### Minimum direct gaps for a set of crystals of three elements

For this exercise I calculated the minimum direct gaps of 10 crystals of three elements with PBEsol, running VASP, and collected the results in the table below. The mean atomic mass in the table is not a result of the calculations. It follows from the formula alone.

| crystal | structure | mean atomic mass (u) | minimum direct gap (eV) |
|---|---|---|---|
| LuAlO3 | I4/mcm | 50 | 3.94 |
| NbAlO4 | Pnc2 | 31 | 3.33 |
| NbAlO4 | P-1 | 31 | 2.87 |
| TaNbO5 | Cm | 51 | 2.83 |
| HfTiO4 | P2_12_12_1 | 48 | 2.61 |
| SiGe3O8 | Pmmm | 31 | 2.21 |
| NaAlTe2 | I4/mcm | 76 | 1.24 |
| Al5BiSb4 | R3m | 83 | 0.87 |
| RbMnSb | P4/nmm | 87 | 0.68 |
| Sc2Hg3Sb4 | P-43m | 131 | 0.56 |

On the whole, mean atomic mass falls as minimum direct gap rises in this table, though not in every case. Among the exceptions I count LuAlO3 and SiGe3O8. Here the crystal with the larger minimum direct gap, LuAlO3 (3.94 eV against 2.21 eV), has the higher mean atomic mass (50 u against 31 u). No crystal in the table has a minimum direct gap above that of LuAlO3 (3.94 eV) or below that of Sc2Hg3Sb4 (0.56 eV).